All 6 crystals that contain gallium in the table were run through VASP with rev-vdW-DF2 to obtain their density of states near the Fermi level, Fermi velocity and mean nearest-neighbour distance.

```
crystal    structure  DOS within 0.2 eV of the Fermi level (states/eV per atom)  mean Fermi velocity (×10⁵ m/s)  mean nearest-neighbour distance (Å)
GaCuO2           R3m                                                       0.38                             1.7                                1.902
GaCuO2          P4mm                                                       0.35                             5.2                                1.996
Nb2GaC           R3m                                                       0.40                             4.7                                2.348
VGaSi2           R3m                                                       0.87                             4.2                                2.543
MgGaAgPt       F-43m                                                       0.32                            10.1                                2.764
LuGa3     Cu3Au type                                                       0.38                             8.0                                2.957
```

Looking down the mean nearest-neighbour distance column, the values run from 1.902 Å for GaCuO2 (R3m) to 2.957 Å for LuGa3. Set side by side, mean nearest-neighbour distance and Fermi velocity mostly move in the same direction, a larger mean nearest-neighbour distance going with a higher Fermi velocity. An exception is VGaSi2 against GaCuO2 (P4mm). Its mean nearest-neighbour distance is larger (2.543 Å against 1.996 Å), yet its Fermi velocity is lower (4.2 ×10⁵ m/s against 5.2 ×10⁵ m/s).